Calculated band gaps for crystals of space group Fm-3m that contain oxygen

The band gaps of 14 crystals of space group Fm-3m that contain oxygen are tabulated below. I obtained them from calculations with HSE06@PBE, carried out in GPAW 26.7.0. The geometries come from an earlier relaxation with PBEsol. Unlike the calculated columns, the mean atomic mass needs nothing beyond the formula.

| crystal | band gap (eV) | mean atomic mass (u) |
|---|---|---|
| PbAsO3 | 1.18 | 66 |
| Sr2ZnTeO6 | 3.10 | 46 |
| SrCaSn2O6 | 3.38 | 46 |
| Sr2LiReO6 | 3.40 | 46 |
| Ba2LiReO6 | 3.53 | 56 |
| TaAlPb2O6 | 3.73 | 72 |
| Li2TaNbO6 | 3.84 | 38 |
| Ba2HfPbO6 | 4.09 | 76 |
| Ba2MgWO6 | 4.68 | 58 |
| LaYGa2O6 | 4.79 | 46 |
| Ba2YNbO6 | 4.91 | 55 |
| Ba2ZrHfO6 | 5.21 | 64 |
| Sr2ZrHfO6 | 5.39 | 54 |
| Ba2TaAlO6 | 5.48 | 58 |

I find the largest band gap for Ba2TaAlO6, 5.48 eV, and the smallest band gap for PbAsO3, 1.18 eV. Within this table, the band gap does not follow the mean atomic mass in either direction. I split the table into the 3 crystals that contain lead and the remainder. The mean band gap is 3.00 eV in the first group and 4.34 eV in the second. These calculations do not show whether all of these crystals can be made. Some of them exist only on paper.